Films with (100) faces: mean nearest-neighbour distance and surface energy

For 10 films with (100) faces I computed the mean nearest-neighbour distance and surface energy with PBE in GPAW 26.7.0, and the results are collected in the table below.

| crystal | crystal structure | film | mean nearest-neighbour distance (Å) | surface energy (J/m²) |
|---|---|---|---|---|
| K4NaCl5(100) | C2/m | 12.8 Å | 2.9679 | 0.3 |
| Sn(100) | Imma | 14.4 Å | 3.0350 | 0.4 |
| Al4GaAs5(100) | Imm2 | 4.1 Å | 2.4194 | 0.6 |
| HfGeO4(100) | Cmmm | 6.6 Å | 1.9054 | 0.6 |
| CoNiSiGe(100) | P2_1 | 9.1 Å | 2.3421 | 0.9 |
| NiPtGe(100) | I-4m2 | 5.8 Å | 2.4066 | 1.2 |
| Si3GeC2(100) | Imm2 | 8.1 Å | 1.9646 | 1.4 |
| VAl3(100) | I4/mmm | 3.8 Å | 2.6589 | 1.9 |
| W2MoSi6(100) | C2/m | 17.8 Å | 2.5458 | 2.4 |
| Hf4InAg(100) | C2/m | 5.8 Å | 2.9833 | 2.7 |

There is no obvious connection between the mean nearest-neighbour distance and the surface energy across these crystals.